Computed elastic constant C13 and Young's modulus for crystals of space group R32

Calculated values of the elastic constant C13 and Young's modulus for 10 crystals of space group R32 are summarized below. The calculations used rigid-ion Morse as implemented in LAMMPS. The mean atomic mass needs no calculation, since it follows from the chemical formula alone.

```json
[
  {"crystal": "ZnSnO3", "C13 (GPa)": 98, "mean atomic mass (u)": 46.4, "Young's modulus (GPa)": 195.8},
  {"crystal": "CoSnO3", "C13 (GPa)": 96, "mean atomic mass (u)": 45.1, "Young's modulus (GPa)": 190.8},
  {"crystal": "MnSnO3", "C13 (GPa)": 96, "mean atomic mass (u)": 44.3, "Young's modulus (GPa)": 183.2},
  {"crystal": "GeO2", "C13 (GPa)": 65, "mean atomic mass (u)": 34.9, "Young's modulus (GPa)": 43.5},
  {"crystal": "ScFeO3", "C13 (GPa)": 156, "mean atomic mass (u)": 29.8, "Young's modulus (GPa)": 267.6},
  {"crystal": "MgGeO3", "C13 (GPa)": 111, "mean atomic mass (u)": 29.0, "Young's modulus (GPa)": 249.2},
  {"crystal": "ZnSiO3", "C13 (GPa)": 110, "mean atomic mass (u)": 28.3, "Young's modulus (GPa)": 198.5},
  {"crystal": "AlFeO3", "C13 (GPa)": 158, "mean atomic mass (u)": 26.2, "Young's modulus (GPa)": 325.9},
  {"crystal": "MgSiO3", "C13 (GPa)": 110, "mean atomic mass (u)": 20.1, "Young's modulus (GPa)": 202.1},
  {"crystal": "SiO2", "C13 (GPa)": 71, "mean atomic mass (u)": 20.0, "Young's modulus (GPa)": 62.8}
]
```

The elastic constant C13 ranges from 65 GPa for GeO2 to 158 GPa for AlFeO3. The Young's modulus and the elastic constant C13 broadly rise together: a higher Young's modulus usually goes with a higher elastic constant C13.